I used SIESTA 5.4.2 with PBEsol to calculate the density of states near the Fermi level and work function for 10 films with (001) faces. The table gives the values I obtained. Before these calculations, I had relaxed the crystal structures with r2SCAN.

```
crystal       crystal structure    film  DOS within 0.2 eV of the Fermi level (states/eV per atom)  work function (eV)
NbPt8(001)               I4/mmm   3.9 Å                                                       1.05                5.40
Cu5Pt(001)                 P2/m  18.7 Å                                                       0.35                4.98
RhRu(001)                  C2/m   4.1 Å                                                       1.55                4.93
Co2MoB4(001)               Immm  18.5 Å                                                       0.35                4.92
NiSi(001)                  Pnma  13.8 Å                                                       0.40                4.38
HfGe2(001)                 Cmcm   7.5 Å                                                       0.39                4.16
CuAgSn(001)              I4/mmm   6.3 Å                                                       0.21                4.14
Ti2NbN3(001)             I4/mmm  12.8 Å                                                       0.47                3.15
Sr2VO4(001)              I4/mmm  12.6 Å                                                       0.35                1.34
Sr2FeO3(001)               Immm  12.4 Å                                                       0.50                0.81
```

For these crystals, knowing the work function does not tell me much about the density of states near the Fermi level. The work function ranges from 0.81 eV for Sr2FeO3(001) to 5.40 eV for NbPt8(001). I found that Cu5Pt(001) and RhRu(001) are very close in work function, with 4.98 eV and 4.93 eV, while the density of states near the Fermi level is 0.35 states/eV per atom for the first and 1.55 states/eV per atom for the second.